### Calculated densities of states near the Fermi level of crystals of the WC type

Table entries give the densities of states near the Fermi level for 8 crystals of the WC type. These values come from PBEsol calculations carried out in FLEUR. The structures were not relaxed at the level used here. They were relaxed beforehand with PBE. The column of mean atomic masses is derived from the formula, not from the calculations.

```
crystal  mean atomic mass (u)  DOS within 0.2 eV of the Fermi level (states/eV per atom)
CoRh                     80.9                                                       1.15
HfGa                    124.1                                                       1.07
AlNi                     42.8                                                       0.38
NbP                      61.9                                                       0.27
MoC                      54.0                                                       0.22
NbAs                     83.9                                                       0.21
WC                       97.9                                                       0.15
NbN                      53.5                                                       0.12
```

The density of states near the Fermi level ranges from 0.12 states/eV per atom for NbN to 1.15 states/eV per atom for CoRh. No clear trend connects the mean atomic mass with the density of states near the Fermi level here. A mean density of states near the Fermi level of 0.20 states/eV per atom is found for the 3 crystals that contain niobium. The rest of the table gives a mean of 0.59 states/eV per atom. Down the group, the density of states near the Fermi level does not change in one direction: NbN 0.12 states/eV per atom, NbP 0.27 states/eV per atom, NbAs 0.21 states/eV per atom.